We calculate the lattice parameter a and formation energy of 20 crystals of space group P3m1 that contain carbon with LDA in VASP, and the table below gives the results.

```
crystal	a (Å)	formation energy (eV/atom)
Ti3Nb3C4	3.07	-0.5955
ZrMoCN	3.00	-0.9297
ZrSi5C6	3.13	-0.1228
Ta2GeSnC2	3.37	0.4156
TiNbCN	2.99	-1.2546
Si5Ge4Sn3C4	3.60	0.4968
TaVC	2.98	-0.5197
HfSi7C8	3.11	-0.1793
NbW2C2N	2.90	-0.6078
ZrSi7C8	3.11	-0.1617
TiGe3C4	3.23	0.3041
TiSi7C8	3.09	-0.2109
HfTiCN	3.05	-1.3862
Nb3VCN3	2.91	-1.1403
Nb4Mo2C3N3	2.96	-0.7960
Ta2GeC	3.16	0.2287
Zr2HfC2N	3.25	-1.4136
NbCr2Al2MoC2	2.93	-0.2783
Si7PbC8	3.14	0.0698
GePb2C	4.03	1.0914
```

Sorting the rows by formation energy shows that the lattice parameter a mostly grows along with it, so a higher formation energy tends to mean a larger lattice parameter a. The tendency does not hold for NbCr2Al2MoC2 and Zr2HfC2N. Although NbCr2Al2MoC2 has the higher formation energy of the two, −0.2783 eV/atom against −1.4136 eV/atom, its lattice parameter a of 2.93 Å is smaller than the 3.25 Å of Zr2HfC2N. Among the crystals that contain germanium, 5 in all, the mean formation energy is 0.5073 eV/atom. For the rest it is −0.6351 eV/atom.